### Table of mean nearest-neighbour distance, formation energy, minimum optical phonon frequency and maximum zone-centre phonon frequency without LO shift for crystals of three elements

The table contains 10 crystals of three elements together with their mean nearest-neighbour distance, formation energy, minimum optical phonon frequency and maximum zone-centre phonon frequency without LO shift, which were calculated with PET-OMat-S in UPET 0.3.1.

| crystal | structure | mean nearest-neighbour distance (Å) | formation energy (eV/atom) | min. optical phonon at Γ (cm⁻¹) | max. phonon at Γ, no LO shift (cm⁻¹) |
|---|---|---|---|---|---|
| AuSnBi | P3m1 | 2.837 | −0.06 | 74.20 | 125.29 |
| Al2Ga3Sb5 | R3m | 2.693 | −0.14 | 33.13 | 317.34 |
| Si5Ge3C4 | P3m1 | 2.001 | 0.40 | 23.87 | 818.95 |
| NaLiC2 | C2/c | 1.819 | 0.08 | 83.92 | 1872.64 |
| LiAuI2 | R3m | 2.796 | −0.69 | 17.39 | 253.98 |
| LaScH4 | R-3m | 2.150 | −0.59 | 117.70 | 1193.53 |
| Ca2ZnBi2 | Ibam | 2.970 | −0.60 | 42.77 | 181.70 |
| Cr3FeAs4 | P2/m | 2.490 | −0.14 | −100.15 | 283.69 |
| Ta3NbIr8 | P3m1 | 2.659 | −0.30 | −87.69 | 282.66 |
| Cr6InSi | Pm-3 | 2.212 | 0.09 | 136.73 | 370.72 |

Crystals with a higher maximum zone-centre phonon frequency without LO shift tended to have a smaller mean nearest-neighbour distance. The trend was broken by Al2Ga3Sb5 and Cr3FeAs4: although the maximum zone-centre phonon frequency without LO shift of Al2Ga3Sb5 (317.34 cm⁻¹) was higher than that of Cr3FeAs4 (283.69 cm⁻¹), its mean nearest-neighbour distance (2.693 Å) was larger than that of Cr3FeAs4 (2.490 Å). Ca2ZnBi2 came out with the largest mean nearest-neighbour distance, 2.970 Å, and NaLiC2 with the smallest mean nearest-neighbour distance, 1.819 Å. We reported imaginary phonon frequencies as negative numbers in the table. Where one appeared, the structure was not stable in this form.